## Calculated mean nearest-neighbour distance and band gap of films with (001) faces that contain oxygen

The values in this table come from PBEsol calculations in Quantum ESPRESSO and cover the mean nearest-neighbour distance and band gap of 11 films with (001) faces that contain oxygen.

```
crystal,crystal structure,film,mean nearest-neighbour distance (Å),band gap (eV)
Cd4HgO5(001),I4/m,7.1 Å,2.322,0.00
Ba2CuO3(001),Immm,19.4 Å,2.183,0.00
BaLa2HfO6(001),P2_1/c,8.7 Å,2.171,2.87
Sr2CuO3(001),Immm,6.3 Å,2.132,0.00
ZnO(001),rock salt,10.7 Å,2.122,0.80
Ca2CuO3(001),Immm,12.0 Å,2.051,0.00
CoO(001),rock salt,8.4 Å,2.017,0.00
HfO2(001),P2_1/c,10.3 Å,2.012,3.79
GeSnO4(001),P2_1/c,7.4 Å,1.884,0.93
CdSe2O5(001),C2/c,7.8 Å,1.767,3.12
Al2Ge2O7(001),C2/c,13.7 Å,1.749,3.39
```

The mean nearest-neighbour distance ranges from 1.749 Å for Al2Ge2O7(001) to 2.322 Å for Cd4HgO5(001). A larger band gap tends to go with a smaller mean nearest-neighbour distance in this table. The tendency does not hold between BaLa2HfO6(001) and CoO(001): the band gap is 2.87 eV for BaLa2HfO6(001) and 0.00 eV for CoO(001), but the mean nearest-neighbour distance is 2.171 Å for BaLa2HfO6(001) and 2.017 Å for CoO(001), so BaLa2HfO6(001) has the larger mean nearest-neighbour distance.